# Calculated minimum optical phonon frequency and transverse speed of sound for crystals that contain iron

Each row of the table is one of 17 crystals that contain iron, and the columns give the minimum optical phonon frequency and transverse speed of sound. All values come from calculations with PET-OMat-S, run in UPET 0.3.1.

```
crystal     structure  min. optical phonon at Γ (cm⁻¹)  transverse speed of sound (km/s)
Fe2Pd            Fmmm                           120.70                             1.484
AlFe4Pd2Bi        R3m                            74.66                             1.889
FeMoSn       P6_3/mmc                           -45.55                             2.000
LiTiFePt        F-43m                           149.08                             2.066
Nb7Fe6           R-3m                            72.01                             2.549
ScTaFeCo         P4mm                           115.39                             2.715
Fe4Ni            I4/m                           188.19                             2.787
Fe2NiPt          Cmmm                           113.35                             2.840
TiFe2PbO6          R3                            80.22                             2.881
Fe2Co3Ge        P-3m1                            85.86                             2.891
Fe5Ni3Pt2      P4/mmm                            57.52                             2.916
Fe5Ni4Pt       P4/mmm                            57.75                             3.023
FeNi6            C2/m                           133.81                             3.228
MnFe2Ni          P4mm                           153.03                             3.248
FeCo2Si6        P-3m1                           100.80                             3.757
ZnFeB8           C2/m                            65.78                             5.000
FeMoB8           C2/m                           204.10                             6.330
```

Knowing the minimum optical phonon frequency of a crystal in this set does not tell you much about its transverse speed of sound. The highest transverse speed of sound in the table belongs to FeMoB8, at 6.330 km/s. The lowest belongs to Fe2Pd, at 1.484 km/s. In the phonon tables, a negative frequency is the usual way of writing an imaginary one. Such a value means that the structure is not stable in this form.